This table covers 9 point defects in crystals that contain gallium. For each of them it gives the maximum shift of a host atom, defect formation energy and outward shift of the neighbours. The values come from PBEsol calculations run in VASP.

```
crystal     crystal structure                                                      defect  max. shift of a host atom (Å)  defect formation energy (eV)  mean outward shift of neighbours (Å)
Al2Ga2Sb3P               Amm2  Ga-on-Al antisite (next to 2 P and 2 Sb), cell of 32 atoms                           0.02                           0.2                                  0.00
AlGa2InSb4                 Cm           Al-on-Ga antisite (site 1 of 2), cell of 32 atoms                           0.02                           0.0                                  0.02
Al2GaInN4               P-42m                                In vacancy, cell of 31 atoms                           0.05                           6.0                                  0.04
Ga3In2As4P                R3m  As-on-In antisite (next to 1 As and 3 P), cell of 30 atoms                           0.05                           1.7                                 -0.02
Ga3AsP2                  P3m1            As-on-P antisite (site 2 of 2), cell of 24 atoms                           0.08                           0.2                                  0.06
Al3GaAs2P2                 Pm            P-on-Al antisite (site 3 of 3), cell of 32 atoms                           0.09                           2.9                                  0.04
Ga2In5P7                 Imm2            Ga-on-P antisite (site 2 of 4), cell of 28 atoms                           0.14                           2.0                                  0.06
AlGa2InP4                  Cm                         In-on-Al antisite, cell of 32 atoms                           0.14                           0.9                                  0.12
Ga3InB2P6                P3m1                   P vacancy (site 1 of 6), cell of 35 atoms                           0.67                           2.4                                  0.42
```

No crystal in the table exceeds the outward shift of the neighbours of the P vacancy in Ga3InB2P6, which is 0.42 Å. None falls below that of the As-on-In antisite in Ga3In2As4P, which is -0.02 Å. The maximum shift of a host atom and the outward shift of the neighbours tend to rise together. This holds for most, though not necessarily all, entries. The As-on-In antisite in Ga3In2As4P does not fit this pattern when set beside the Al-on-Ga antisite in AlGa2InSb4. Its maximum shift of a host atom is larger, 0.05 Å against 0.02 Å. Its outward shift of the neighbours is smaller, -0.02 Å against 0.02 Å.